Table of shear modulus, minimum direct gap and volume per atom for crystals that contain calcium

What follows is a table of shear modulus, minimum direct gap and volume per atom for 8 crystals that contain calcium, computed with GPAW at the LDA level.

| crystal | shear modulus (GPa) | minimum direct gap (eV) | volume per atom (Å³) |
|---|---|---|---|
| CaO (rock salt) | 86 | 3.859 | 13.137 |
| BaCa2Sb2 (P-3m1) | 19 | 1.351 | 36.250 |
| CaTlCl3 (cubic perovskite) | 14 | 4.027 | 27.777 |
| CaTiO3 (cubic perovskite) | 117 | 2.315 | 11.065 |
| CaMoS4 (I4_1/a) | 14 | 0.335 | 22.197 |
| Ca3AsCl3 (Pm-3m) | 30 | 1.466 | 25.084 |
| CaTe (zinc blende) | 3 | 3.001 | 41.466 |
| CaGeO3 (cubic perovskite) | 139 | 2.046 | 10.225 |

Among the crystals listed, the highest shear modulus belongs to CaGeO3 (139 GPa) and the lowest shear modulus to CaTe (3 GPa). The volumes per atom and shear moduli in the table broadly move in opposite directions, so that a crystal with a larger volume per atom usually has a lower shear modulus. An example that runs the other way is BaCa2Sb2, whose volume per atom of 36.250 Å³ is larger than the 22.197 Å³ of CaMoS4, while its shear modulus, 19 GPa, is higher than the 14 GPa found for CaMoS4. Splitting the table into the 3 crystals that contain oxygen and all others gives mean shear moduli of 114 GPa and 16 GPa, respectively. With LDA, calculated volumes are usually a little smaller than the measured values, so the densities come out slightly high.